**Crystals that contain aluminium: maximum atomic orbital moment and density of states near the Fermi level**

For 9 crystals that contain aluminium, the maximum atomic orbital moment and density of states near the Fermi level were calculated with PBEsol+SOC, using VASP, and the results are collected in the following table. The geometries were not optimised in this step, having previously been relaxed with PBEsol. Of the quantities listed, only the mean atomic mass is independent of the calculations, since it is fixed by the formula.

| crystal | structure | max. orbital moment of an atom (μB) | mean atomic mass (u) | DOS within 0.2 eV of the Fermi level (states/eV per atom) |
|---|---|---|---|---|
| TiAlAg6 | Pmm2 | 0.01 | 90 | 0.485 |
| LaTiAl2O6 | P-3m1 | 0.01 | 34 | 0.443 |
| MnAlCo2 | Heusler | 0.01 | 50 | 0.522 |
| AlNi3 | Cu3Au type | 0.02 | 51 | 0.920 |
| MnAl2 | P4/mmm | 0.02 | 36 | 0.546 |
| Sc2AlCo | P4/mmm | 0.04 | 44 | 0.533 |
| AlFe3 | Fm-3m | 0.06 | 49 | 0.878 |
| AlFe6Ge2 | P-62m | 0.07 | 56 | 0.878 |
| AlCo3 | Cu3Au type | 0.10 | 51 | 1.591 |

A higher density of states near the Fermi level is, for the most part, accompanied by a larger maximum atomic orbital moment. AlNi3 departs from this tendency. Its density of states near the Fermi level is higher than that of Sc2AlCo (0.920 states/eV per atom against 0.533 states/eV per atom), yet its maximum atomic orbital moment is smaller (0.02 μB against 0.04 μB).